Below are 14 crystals of three elements. Their volume per atom, formation energy and density were calculated with r2SCAN. The program was VASP 6.6.1. The mean atomic mass comes from the formula alone. No calculation was needed for it.

| crystal | volume per atom (Å³) | formation energy (eV/atom) | mean atomic mass (u) | density (g/cm³) |
|---|---|---|---|---|
| CsK2Sb (Heusler) | 40.4 | -0.567 | 83 | 3.42 |
| Mg3Te2Se (Imm2) | 31.0 | -1.183 | 68 | 3.63 |
| Ag5I4F (I4/mmm) | 27.8 | -0.464 | 107 | 6.37 |
| In4Ag3Sn (P4mm) | 22.1 | 0.042 | 113 | 8.45 |
| AuPdSn2 (P3m1) | 21.4 | -0.325 | 135 | 10.48 |
| Hf6AlSn (Pm-3) | 21.0 | -0.195 | 152 | 12.03 |
| Ti3NbO8 (Pmm2) | 17.5 | -3.140 | 30 | 2.89 |
| ZrHf3Al12 (Amm2) | 16.9 | -0.464 | 59 | 5.83 |
| Li2InPd (F-43m) | 16.0 | -0.533 | 59 | 6.10 |
| Hf3Co2Si3 (Cmcm) | 14.9 | -0.828 | 92 | 10.28 |
| CoNi4Si10 (I4/m) | 12.8 | -0.392 | 38 | 4.98 |
| YSc2N3 (C2/c) | 12.6 | -2.097 | 37 | 4.86 |
| HgAs2O6 (P-31m) | 11.6 | -1.179 | 50 | 7.13 |
| TiV3O8 (C222) | 11.0 | -2.789 | 27 | 4.15 |

As a rule, a larger volume per atom goes with a higher mean atomic mass in this table. Compare CsK2Sb with Hf6AlSn. CsK2Sb has a volume per atom of 40.4 Å³, Hf6AlSn one of 21.0 Å³. Still, CsK2Sb has a lower mean atomic mass, with 83 u against 152 u. No crystal in the table has a volume per atom above that of CsK2Sb, which is 40.4 Å³. No crystal has one below that of TiV3O8, which is 11.0 Å³.